### Crystals of space group P3m1 and their calculated band gap and effective electron mass

For 15 crystals of space group P3m1 we calculated the band gap and effective electron mass with r2SCAN+D3(BJ), using VASP, and the results are collected in the table below. We took structures that had already been relaxed with PBE+D3(BJ). The column of mean atomic masses is derived from the formulas, not from the calculations.

\begin{tabular}{lrrr}
\hline
crystal & band gap (eV) & electron mass (mₑ) & mean atomic mass (u) \\
\hline
Li2CuBr2Cl & 2.766 & 0.392 & 45.4 \\
CaPb2I6 & 2.744 & 0.375 & 135.1 \\
Na2CuBr2Cl & 2.107 & 0.333 & 50.8 \\
Al2Ga5InS8 & 1.468 & 0.852 & 48.4 \\
Al3Ga5Se6S2 & 1.305 & 0.627 & 60.5 \\
Al2Ga5InSe8 & 1.251 & 0.553 & 71.8 \\
Ga3InSe3S & 1.234 & 0.142 & 74.1 \\
Ga4In4Se5S3 & 1.016 & 0.161 & 76.8 \\
GaIn3Se3S & 0.873 & 0.128 & 85.4 \\
Ga4TeSe3 & 0.856 & 0.122 & 80.4 \\
GaInSe2 & 0.758 & 0.112 & 85.6 \\
Ga2TeSe & 0.716 & 0.114 & 86.5 \\
ZnPbSeS & 0.494 & 0.135 & 95.9 \\
Al2Ga5InTe8 & 0.428 & 0.363 & 96.1 \\
GaIn3Te2Se2 & 0.394 & 0.076 & 103.4 \\
\hline
\end{tabular}

The largest band gap in the table belongs to Li2CuBr2Cl, at 2.766 eV, while GaIn3Te2Se2 has the smallest, at 0.394 eV. There is a general tendency for the band gap to be larger where the effective electron mass is larger. Al2Ga5InTe8 and GaIn3Se3S go against this tendency: with an effective electron mass of 0.363 mₑ, Al2Ga5InTe8 exceeds GaIn3Se3S (0.128 mₑ) in this respect, yet its band gap, 0.428 eV, is smaller than that of GaIn3Se3S, 0.873 eV. Each step down the group decreases the band gap, as the series Al2Ga5InS8 1.468 eV, Al2Ga5InSe8 1.251 eV, Al2Ga5InTe8 0.428 eV shows.